The table contains 6 crystals that contain tungsten together with their electron–phonon coupling constant, formation energy and basal-plane phonon-limited resistivity at 300 K, which were calculated with PBEsol in ABINIT 10.8.3.

<table>
<tr><th>crystal</th><th>electron–phonon coupling λ</th><th>formation energy (eV/atom)</th><th>basal-plane phonon-limited resistivity at 300 K (μΩ cm)</th></tr>
<tr><td>WMoC2 (P-6m2)</td><td>0.2</td><td>-0.24</td><td>8.77</td></tr>
<tr><td>WSi2 (I4/mmm)</td><td>0.1</td><td>-0.44</td><td>12.49</td></tr>
<tr><td>ZrWN (P3m1)</td><td>0.4</td><td>-0.78</td><td>19.77</td></tr>
<tr><td>W2SiC (P-6m2)</td><td>0.3</td><td>-0.06</td><td>24.38</td></tr>
<tr><td>ZrWC2 (P-6m2)</td><td>0.3</td><td>-0.47</td><td>30.66</td></tr>
<tr><td>HfWSi (P3m1)</td><td>0.7</td><td>0.02</td><td>56.36</td></tr>
</table>

Crystals with a higher basal-plane phonon-limited resistivity at 300 K tended to have a larger electron–phonon coupling constant as well. ZrWC2 and ZrWN went against this. With 30.66 μΩ cm, ZrWC2 had a higher basal-plane phonon-limited resistivity at 300 K than ZrWN, which had 19.77 μΩ cm. Even so, the electron–phonon coupling constant of ZrWC2, 0.3, was smaller than that of ZrWN, 0.4.